# Density of states near the Fermi level and net spin moment per atom of crystals that contain copper

In the following table, 8 crystals that contain copper are compared by their density of states near the Fermi level and net spin moment per atom. These values come from calculations with LDA (VWN) in FLEUR MaX-R8.1. Before these calculations, the crystal structures were relaxed with PBEsol, which is another method.

```
crystal     structure  DOS within 0.2 eV of the Fermi level (states/eV per atom)  net moment per atom (μB)
CdCu2SnO4       P-3m1                                                       0.55                       0.0
Mn3Cu3Sn2        P4mm                                                       0.74                       0.9
ZnCo3NiCu3      P-6m2                                                       0.87                       0.6
Co5CuPt2         P3m1                                                       0.89                       1.1
InCo3NiCu3      P-6m2                                                       1.06                       0.6
Co3NiCu5Pt       P4mm                                                       1.11                       0.5
Co2Cu          I4/mcm                                                       1.15                       1.1
CuRh2          I4/mcm                                                       2.11                       0.2
```

For the crystals that contain cobalt, 5 in total, the mean net spin moment per atom is 0.8 μB. For the rest it is 0.4 μB. In this table, there is no clear relation between the density of states near the Fermi level and the net spin moment per atom.

Whether all of these crystals can be made is not something these calculations can show. Some of them exist only on paper.